The rows hold 9 crystals that contain phosphorus. Their volume per atom and shear modulus are calculated values, obtained with PBE in VASP 6.6.1. Unlike the other values, mean atomic mass is taken directly from the formula.

| crystal | structure | volume per atom (Å³) | mean atomic mass (u) | shear modulus (GPa) |
|---|---|---|---|---|
| K5SrCaP3 | I-4m2 | 33.19 | 41.6 | 12.6 |
| Na3P | P6_3/mmc | 23.56 | 25.0 | 14.6 |
| GaIn3Sb3P | Pmm2 | 32.21 | 101.3 | 22.2 |
| Al2In2SbAs2P | Pm | 27.07 | 73.3 | 30.6 |
| GaInAsP | Pmm2 | 25.02 | 72.6 | 34.6 |
| In2PN | P-4m2 | 20.84 | 68.7 | 35.7 |
| LiPSe2 | P4/mmm | 18.27 | 49.0 | 35.7 |
| Al3InAs3P | Pmm2 | 24.17 | 56.4 | 37.4 |
| AlGa2P2N | Imm2 | 17.13 | 40.4 | 59.2 |

The shear modulus of AlGa2P2N is the highest here, at 59.2 GPa. That of K5SrCaP3 is the lowest, at 12.6 GPa. Crystals with a larger volume per atom tend to have a lower shear modulus. Al2In2SbAs2P breaks the tendency. With 27.07 Å³, its volume per atom is larger than the 23.56 Å³ of Na3P. Its shear modulus of 30.6 GPa is higher than the 14.6 GPa of Na3P. The crystals that contain aluminium, 3 of them, have a mean shear modulus of 42.4 GPa. For those that do not, it is 25.9 GPa.

Slightly large volumes and slightly low densities are usual for PBE.